Below are the maximum atomic spin moment, maximum gap near the Fermi level and change in volume per atom of 10 point defects in crystals that contain lithium. All values come from PBEsol calculations run in VASP 6.6.1.

| crystal | crystal structure | defect | max. spin moment of an atom (μB) | max. gap near the Fermi level (eV) | change in volume (%) |
|---|---|---|---|---|---|
| LiAgCl2 | R3m | O-doped, cell of 28 atoms | 0.2 | 2.299 | -4.8 |
| NaLiNb2O6 | R3 | 8.33% F | 0.4 | 2.965 | 0.9 |
| LiTaGeO5 | C2/c | Bi-doped, cell of 32 atoms | 0.2 | 2.401 | 3.0 |
| Li2ZrWO6 | R3 | Ta-doped, cell of 40 atoms | 0.1 | 3.061 | 0.7 |
| KLiTe | P4/nmm | Ni-doped, +1.5% biaxial strain in the (001) plane, cell of 24 atoms | 0.7 | 0.956 | -1.3 |
| LiVO3 | R-3 | 12.5% Pb | 0.6 | 1.067 | 7.0 |
| LiLa4AuO8 | Cmmm | Ba-doped, cell of 28 atoms | 0.1 | 1.663 | 2.4 |
| Li2Ti6O13 | C2/m | 7.69% N | 0.5 | 2.137 | 0.8 |
| LiVF3 | R3c | 12.5% Ti | 2.7 | 0.571 | 0.6 |
| LiAg3I4 | P-43m | Pd-doped, cell of 32 atoms | 0.4 | 1.131 | -0.8 |

Looking at the change in volume per atom, LiVO3 with 12.5% Pb comes out on top with 7.0 %, and O-doped LiAgCl2 comes last with -4.8 %. We see no clear link between the change in volume per atom and the maximum gap near the Fermi level for these crystals. If we take only the 6 crystals that contain oxygen, the mean change in volume per atom is 2.5 %. For the rest it is -1.6 %.